### Calculated net spin moment per atom and surface energy of films with (100) faces that contain arsenic

We calculated the net spin moment per atom and surface energy of 7 films with (100) faces that contain arsenic with PBEsol as implemented in VASP, and the table that follows reports the values obtained.

```
crystal         crystal structure   film  net moment per atom (μB)  surface energy (J/m²)
CdCoAs(100)                P4/nmm  6.0 Å                       0.0                  0.861
KMnCoAs2(100)               I-4m2  5.7 Å                       0.7                  1.062
MnCuAs(100)                P4/nmm  3.5 Å                       1.1                  1.127
CaMnFeAs2(100)              I-4m2  3.8 Å                       1.0                  1.196
EuRh2As2(100)              I4/mmm  4.0 Å                       1.4                  1.214
Mn2As(100)                 P4/nmm  8.9 Å                       1.7                  1.657
Fe2As(100)                 P4/nmm  7.1 Å                       1.5                  1.757
```

A general tendency emerges from the data, in that a larger net spin moment per atom is usually found in crystals with a higher surface energy. An exception to the trend appears when CaMnFeAs2(100) is compared with MnCuAs(100). The surface energy of CaMnFeAs2(100), 1.196 J/m², is higher than that of MnCuAs(100), 1.127 J/m², and still its net spin moment per atom is smaller, 1.0 μB against 1.1 μB.